## Crystals that contain aluminium: calculated volume per atom and basal-plane thermal expansion coefficient at 300 K

The volume per atom and basal-plane thermal expansion coefficient at 300 K given below for 7 crystals that contain aluminium come from calculations with PET-OMAD-S in UPET 0.3.1.

```
crystal    structure  volume per atom (Å³)  basal-plane thermal expansion coefficient at 300 K (×10⁻⁶/K)
AlP         wurtzite                  20.5                                                           3.7
AlGa2SbP2       P3m1                  22.7                                                           6.1
GaAlP2           R3m                  20.3                                                           4.0
GaAlN2          R-3m                   8.9                                                           9.3
AlAg        I4_1/amd                  16.1                                                          29.9
AlInF6           R-3                  12.9                                                          24.1
Al4SbAs3        P3m1                  24.3                                                           1.8
```

The largest volume per atom in the table belongs to Al4SbAs3, at 24.3 Å³, while GaAlN2 has the smallest, at 8.9 Å³. The volume per atom and the basal-plane thermal expansion coefficient at 300 K broadly move in opposite directions: a larger volume per atom usually comes with a smaller basal-plane thermal expansion coefficient at 300 K.

AlAg and GaAlN2 run against this tendency. Although the volume per atom of AlAg is larger, 16.1 Å³ as against 8.9 Å³, its basal-plane thermal expansion coefficient at 300 K (29.9 ×10⁻⁶/K) is larger than that of GaAlN2 (9.3 ×10⁻⁶/K). Taken as a group, the 3 crystals that contain phosphorus average 21.2 Å³ in volume per atom, against 15.6 Å³ for all other entries.